## Calculated maximum shift of a host atom, gap between filled and empty levels and outward shift of the neighbours for point defects in crystals that contain gallium

This section reports calculated values of the maximum shift of a host atom, gap between filled and empty levels and outward shift of the neighbours for 15 point defects in crystals that contain gallium. All calculations were carried out in the unnamed code at the r2SCAN level.

```
crystal       crystal structure                                                defect  max. shift of a host atom (Å)  gap between filled and empty levels (eV)  mean outward shift of neighbours (Å)
YGaO3                       R32                          Ga vacancy, cell of 39 atoms                          1.165                                      0.64                                  0.20
GaInSb2                      C2  Sb vacancy (next to 2 Ga and 2 In), cell of 35 atoms                          1.132                                      0.00                                 −0.32
TiGaCl6                       –                   Ti vacancy, sheet, cell of 31 atoms                          0.980                                      2.21                                  0.19
Al2Ga2In3Sb7                R3m            Sb vacancy (site 5 of 7), cell of 41 atoms                          0.591                                      0.00                                 −0.39
Ga2Se3                   I4_1md                   Se-on-Ga antisite, cell of 40 atoms                          0.485                                      0.76                                  0.19
AlGaO3                      R32                          Ga vacancy, cell of 39 atoms                          0.383                                      0.33                                  0.15
Sc2GaInO6                    Cm     Ga-on-Sc antisite (site 2 of 2), cell of 30 atoms                          0.325                                      3.54                                 −0.04
GaIn5Sb2P4                 C222                    In-on-P antisite, cell of 24 atoms                          0.237                                      0.00                                  0.17
GaIn4P5                     R3m      In-on-P antisite (site 1 of 5), cell of 30 atoms                          0.236                                      0.00                                  0.17
GaBO3                      R-3c                    B-on-Ga antisite, cell of 40 atoms                          0.208                                      4.51                                 −0.05
GaIn2P3                    P3m1     Ga-on-In antisite (site 1 of 4), cell of 36 atoms                          0.172                                      1.04                                 −0.14
Ga3InCu4O8                 P2/m     In-on-Ga antisite (site 2 of 3), cell of 32 atoms                          0.146                                      1.03                                  0.13
GaAlN2                       Cm             N vacancy (site 4 of 6), cell of 35 atoms                          0.114                                      0.26                                  0.00
Al5Ga3AsP7                  R3m            Ga vacancy (site 2 of 3), cell of 47 atoms                          0.106                                      0.00                                 −0.10
Al3Ga4As7                   R3m     Ga-on-As antisite (site 6 of 7), cell of 56 atoms                          0.093                                      0.00                                  0.05
```

Within this set, the gap between filled and empty levels shows no evident dependence on the outward shift of the neighbours. Averaged over the 5 crystals that contain oxygen, the gap between filled and empty levels is 2.01 eV. The average for the other crystals is 0.43 eV.